### Worked example with films with (001) faces that contain oxygen and their ionisation energy, electron affinity and band gap

Each row of the table below is one of 10 films with (001) faces that contain oxygen. The columns give the ionisation energy, electron affinity and band gap, which we calculated with PW91 in GPAW. We did not relax the structures in this step. They had already been relaxed with PBE.

| crystal | crystal structure | film | ionisation energy (eV) | electron affinity (eV) | band gap (eV) |
|---|---|---|---|---|---|
| NaLuO2(001) | I4_1/amd | 10.1 Å | 4.291 | 1.516 | 2.77 |
| MgO(001) | rock salt | 4.3 Å | 5.325 | 2.008 | 3.32 |
| Ga2Ge2O7(001) | C2/c | 13.9 Å | 7.416 | 4.720 | 2.70 |
| BaWO4(001) | I4_1/a | 12.9 Å | 6.992 | 2.528 | 4.46 |
| SiO2(001) | P4_2/mnm | 4.0 Å | 7.087 | 5.110 | 1.98 |
| SnO2(001) | Pbcn | 10.6 Å | 7.370 | 6.870 | 0.50 |
| Ag2CO3(001) | P2_1/m | 5.0 Å | 5.811 | 4.334 | 1.48 |
| MgHf2O5(001) | Cmcm | 10.5 Å | 5.546 | 1.984 | 3.56 |
| HfO2(001) | rutile | 8.1 Å | 5.274 | 2.119 | 3.15 |
| NbInO4(001) | P2/c | 7.8 Å | 6.622 | 4.341 | 2.28 |

Next we compared the ionisation energy with the electron affinity. Crystals with a higher ionisation energy mostly had a larger electron affinity as well, though not in every case. Not all crystals followed this. Compared with HfO2(001), MgHf2O5(001) had a higher ionisation energy, 5.546 eV against 5.274 eV, and still a smaller electron affinity, 1.984 eV against 2.119 eV.